This page collects the effective electron masses of 9 crystals that contain zinc, as calculated with vdW-DF2 in SIESTA. For the structures, we used geometries relaxed with PBE. The mean atomic mass was worked out from the formula of each crystal, not from the calculations.

```
crystal             electron mass (mₑ)  mean atomic mass (u)
Mg3ZnSi2Sn2N8 (C2)               0.247                    34
MgZn3O4 (P-43m)                  0.224                    36
Zn3As2O8 (C2/c)                  0.343                    36
MgZn3Si2Sn2N8 (C2)               0.213                    39
Zn3P2O8 (C2/c)                   0.426                    30
Ba2ZnB6O12 (R-3)                 0.537                    28
Zn3Sb2O8 (C2/c)                  0.295                    44
Zn3CdO4 (Amm2)                   0.088                    47
Mg4Zn3O7 (R-3m)                  0.297                    29
```

There is a general tendency here: where the mean atomic mass is higher, the effective electron mass is usually smaller. One exception is Zn3Sb2O8 against MgZn3O4: Zn3Sb2O8 has the higher mean atomic mass (44 u against 36 u), yet its effective electron mass is larger, at 0.295 mₑ compared with 0.224 mₑ.

The effective electron mass decreases step by step along Zn3P2O8 0.426 mₑ, Zn3As2O8 0.343 mₑ, Zn3Sb2O8 0.295 mₑ, in which one element is replaced by the one below it in the same group. The effective electron mass ranges from 0.088 mₑ for Zn3CdO4 up to 0.537 mₑ for Ba2ZnB6O12.